For 10 films that contain silicon, we calculated the ionisation energy, electron affinity and minimum direct gap with PBE in GPAW, and the results are listed in the table. The crystal structures were relaxed beforehand with a different method, r2SCAN.

```
crystal,crystal structure,film,ionisation energy (eV),electron affinity (eV),minimum direct gap (eV)
SnSiO4(010),Cmmm,12.9 Å,7.09,5.5,1.57
SiGeSnN4(010),P2_1/m,6.3 Å,5.71,5.0,0.70
CdSiBi2(110),I-42d,4.6 Å,4.37,3.9,0.45
Si2Ge(010),Imm2,"11.7 Å, H-capped",4.44,3.4,1.04
Si3Ge(11-20),R3m,"11.6 Å, H-capped",4.55,3.6,0.94
SiGe(11-20),P-6m2,"7.8 Å, H-capped",4.75,3.3,2.13
K2SiF6(110),Fm-3m,11.4 Å,8.24,1.4,6.86
Si3Sn(110),C2/m,"7.7 Å, H-capped",4.89,3.1,2.39
SiGe3(010),Imm2,"19.6 Å, H-capped",4.16,3.9,0.29
ZnSiP2(110),I-42d,3.8 Å,5.83,4.3,1.52
```

The highest ionisation energy in the table belongs to K2SiF6(110), at 8.24 eV, and the lowest to SiGe3(010), at 4.16 eV. In most cases, going to a crystal with a higher ionisation energy also brings a larger minimum direct gap. SnSiO4(010) and Si3Sn(110) run against this: SnSiO4(010) has the higher ionisation energy (7.09 eV against 4.89 eV), yet its minimum direct gap is smaller (1.57 eV against 2.39 eV). SiGeSnN4(010) and Si2Ge(010) form another exception. SiGeSnN4(010) has the higher ionisation energy (5.71 eV against 4.44 eV), yet its minimum direct gap is smaller, with 0.70 eV compared with 1.04 eV for Si2Ge(010). The mean ionisation energy is 4.72 eV for the 5 crystals that contain germanium and 6.08 eV for all the others.